Using VASP at the PBE level, we computed the electron affinity, ionisation energy and minimum direct gap of 11 films with (10-10) faces. The table collects these results. The crystal structures had been relaxed with PBEsol before these calculations.

```
crystal           crystal structure                     film  electron affinity (eV)  ionisation energy (eV)  minimum direct gap (eV)
Al2GaInO6(10-10)              P-3m1                   11.0 Å                    4.20                   5.875                    1.723
Mg3ZnO4(10-10)                    –  12 Å, Zn at the surface                    3.57                   5.744                    2.627
CdS(10-10)                NiAs type                    9.9 Å                    4.94                   5.690                    0.746
Ti2InN3(10-10)                P-3m1                    5.3 Å                    4.56                   5.435                    1.157
CdTe(10-10)                  P3_121                    5.2 Å                    4.07                   5.300                    1.325
MgO(10-10)                        –  12 Å, Mg at the surface                    2.16                   5.295                    3.139
GaAs(10-10)                wurtzite                    3.5 Å                    3.52                   5.232                    1.864
AlIn3N4(10-10)                    –  12 Å, Al at the surface                    4.66                   5.160                    0.495
HgTe(10-10)                wurtzite                   12.0 Å                    4.41                   4.815                    0.401
Ge(10-10)                  P6_3/mmc          3.5 Å, H-capped                    3.35                   4.795                    1.447
SnC(10-10)                   P6_3mc         12.3 Å, H-capped                    2.92                   4.467                    1.549
```

The electron affinity is largest for CdS(10-10), at 4.94 eV, and smallest for MgO(10-10), at 2.16 eV. Compare the electron affinity with the minimum direct gap: where the first is larger, the second is usually smaller. Mg3ZnO4(10-10) and SnC(10-10) go against this. The electron affinity is larger for Mg3ZnO4(10-10) (3.57 eV) than for SnC(10-10) (2.92 eV), whereas the minimum direct gap of Mg3ZnO4(10-10), 2.627 eV, is larger than that of SnC(10-10), 1.549 eV. Averaged over the 3 crystals that contain indium, the electron affinity is 4.47 eV. For the remaining crystals the average is 3.62 eV.